**Calculated band gaps of crystals that contain scandium**

We report calculated band gaps for 12 crystals that contain scandium. Calculations used LAK in VASP. Geometries were taken from a preceding HSE06 relaxation. The mean atomic masses listed are formula-based values, not calculation results.

| crystal | structure | band gap (eV) | mean atomic mass (u) |
|---|---|---|---|
| Sc2AlN3 | C2/c | 1.189 | 26.49 |
| ScN | zinc blende | 2.966 | 29.48 |
| Sc2GaN3 | C2/c | 1.592 | 33.61 |
| CuScO2 | R-3m | 2.609 | 35.12 |
| ScGaN2 | R-3m | 2.097 | 35.67 |
| Sc3Ga5N8 | I-4m2 | 2.875 | 37.22 |
| Sc3Ga3WO12 | R3 | 3.927 | 37.89 |
| Sc2InCu3O6 | C2/m | 2.268 | 40.95 |
| Sc2InN3 | C2/c | 1.969 | 41.13 |
| ScCuS2 | I-42d | 1.384 | 43.16 |
| Sc3In3WO12 | R3 | 3.525 | 45.01 |
| ScIn2Cu3O6 | C2/m | 1.576 | 46.77 |

- The largest band gap is found for Sc3Ga3WO12, the smallest band gap for Sc2AlN3.
- The data give no consistent trend linking mean atomic mass to band gap.
- Despite similar band gap (1.592 eV for Sc2GaN3, 1.576 eV for ScIn2Cu3O6), the mean atomic mass differs markedly: 33.61 u against 46.77 u.
- Along the series Sc2AlN3 1.189 eV, Sc2GaN3 1.592 eV, Sc2InN3 1.969 eV, the band gap increases at each step down the group.
- For the subset of 5 crystals that contain oxygen, the mean band gap is 2.781 eV. For the remaining crystals it is 2.010 eV.